The table lists the change in volume per atom and distance to the site's neighbours of 15 bromine-doped crystals that contain selenium. All values were calculated with MACE-MPA-0+D3(BJ) in MACE.

```
crystal,crystal structure,defect,change in volume (%),mean distance to neighbours (Å)
HfSe2,CdI2 type,"Br-doped, cell of 27 atoms",1.727,2.817
Ga3InTeSe3,P3m1,"Br-doped, cell of 32 atoms",-0.670,2.796
Hf4TeSe7,Pm,"Br-doped, cell of 24 atoms",0.828,2.789
W2SeS3,P3m1,"Br-doped, cell of 36 atoms",0.450,2.624
HfSeS,P3m1,"Br-doped, cell of 27 atoms",2.129,2.778
ZrTiSe2S2,P3m1,"Br-doped, cell of 24 atoms",1.708,2.697
Mo2TeSe2S,P3m1,"Br-doped, cell of 24 atoms",2.502,2.670
In4Te2SeS,P3m1,"Br-doped, cell of 32 atoms",0.101,2.829
Bi2SeO2,I4/mmm,"Br-doped, cell of 25 atoms",0.144,3.550
Al2SeS,R3m,"Br-doped, cell of 32 atoms",0.766,2.609
Ga2SeS,P3m1,"Br-doped, cell of 48 atoms",-0.170,2.645
Sb2TeSe2,R3m,"Br-doped, cell of 35 atoms",0.663,3.030
Ga2In2Se3S,P3m1,"Br-doped, cell of 32 atoms",0.721,2.641
GaInSe2,P3m1,"Br-doped, cell of 32 atoms",-0.420,2.791
Ga4TeSe3,P3m1,"Br-doped, +2.4% biaxial strain in the (0001) plane, cell of 32 atoms",-0.192,2.642
```

Br-doped Bi2SeO2 has the largest distance to the site's neighbours in the table, at 3.550 Å. Br-doped Al2SeS has the smallest, at 2.609 Å. In this set, the change in volume per atom does not follow the distance to the site's neighbours in any clear way.